**Effective electron mass and formation energy for a set of crystals of space group Cm that contain tin**

Listed below are 6 crystals of space group Cm that contain tin with their effective electron mass and formation energy. These are calculated values, obtained with PBEsol in CP2K.

```
crystal        electron mass (mₑ)  formation energy (eV/atom)
Pt2Sn2SeS7                   0.43                      −0.442
W3Ge2SnO15                   1.68                      −1.805
In2SiSnO7                    0.27                      −1.797
Si9Ge2Sn                     0.26                       0.063
Ge3Sn2TeSe2S2                0.16                      −0.335
W3GeSn2O15                   1.49                      −1.794
```

The formation energy and the effective electron mass tend to move in opposite directions: crystals with a higher formation energy mostly show a smaller effective electron mass. This does not hold for Pt2Sn2SeS7 and In2SiSnO7. The formation energy of Pt2Sn2SeS7 is higher, at −0.442 eV/atom against −1.797 eV/atom, but its effective electron mass is larger, at 0.43 mₑ against 0.27 mₑ. For W3Ge2SnO15 and In2SiSnO7, the formation energy hardly differs (−1.805 eV/atom against −1.797 eV/atom), while the effective electron mass differs clearly (1.68 mₑ against 0.27 mₑ). Of the crystals in the table, Si9Ge2Sn has the highest formation energy, at 0.063 eV/atom, and W3Ge2SnO15 has the lowest formation energy, at −1.805 eV/atom.